## Calculated density of states near the Fermi level and work function of films with (110) faces

Listed below are the calculated density of states near the Fermi level and work function of 10 films with (110) faces. The calculations were done with r2SCAN+SOC in the unnamed code. All structures were taken from an earlier relaxation with PBE.

\begin{tabular}{lrrrr}
\hline
crystal & crystal structure & film & DOS within 0.2 eV of the Fermi level (states/eV per atom) & work function (eV) \\
\hline
Na2CdPb(110) & F-43m & 8.0 Å & 0.35 & 3.1 \\
HfTiSi2(110) & Pmc2\_1 & 9.0 Å & 0.68 & 3.4 \\
TiW2(110) & C2/m & 7.8 Å & 1.03 & 3.9 \\
HfTi3(110) & P4/mmm & 4.2 Å & 1.25 & 4.0 \\
Mo(110) & bcc & 11.2 Å & 0.73 & 4.5 \\
Al3Ru5Ge2(110) & – & 11 Å, Ge at the surface & 0.77 & 4.7 \\
AlRu(110) & – & 11 Å, Al at the surface & 0.94 & 4.8 \\
Al2CuIr(110) & Cmme & 10.8 Å & 0.30 & 4.8 \\
TiRe2Mo(110) & Heusler & 6.6 Å & 1.04 & 4.8 \\
W(110) & bcc & 13.5 Å & 0.55 & 4.9 \\
\hline
\end{tabular}

Knowing the work function of a crystal in this set tells one little about its density of states near the Fermi level. If the table is split into the 3 crystals that contain aluminium and the others, the mean work function is 4.8 eV for the first group and 4.1 eV for the second. The largest work function in the table belongs to W(110), with 4.9 eV, and the smallest work function to Na2CdPb(110), with 3.1 eV.